**Computed mean nearest-neighbour distance, shear modulus and Poisson's ratio of crystals of space group Cm**

The following 8 crystals of space group Cm were calculated with PET-MAD-S 1.6 in UPET 0.3.1. The table gives their mean nearest-neighbour distance, shear modulus and Poisson's ratio.

| crystal | mean nearest-neighbour distance (Å) | shear modulus (GPa) | Poisson's ratio |
|---|---|---|---|
| AlGa2P2N | 2.08 | 64.2 | 0.2379 |
| TaNbAsP | 2.55 | 100.2 | 0.2449 |
| Al2Ga4SbAs3P2 | 2.42 | 40.8 | 0.2487 |
| Al3Ga2InP6 | 2.37 | 44.4 | 0.2572 |
| Ga2In4As3P3 | 2.50 | 33.3 | 0.2750 |
| Zn6Se5S | 2.42 | 29.3 | 0.2982 |
| LuTa2AlSe8 | 2.44 | 23.0 | 0.3153 |
| Zn2AlAgSeS3 | 2.33 | 24.4 | 0.3362 |

- Crystals with a higher Poisson's ratio tend to have a lower shear modulus, though not without exception.
- One exception is TaNbAsP compared with AlGa2P2N. Its Poisson's ratio of 0.2449 exceeds the 0.2379 of AlGa2P2N, while its shear modulus of 100.2 GPa is higher than the 64.2 GPa of AlGa2P2N.
- Of the crystals listed, 3 contain selenium. Their mean shear modulus is 25.6 GPa, while the others average 56.6 GPa.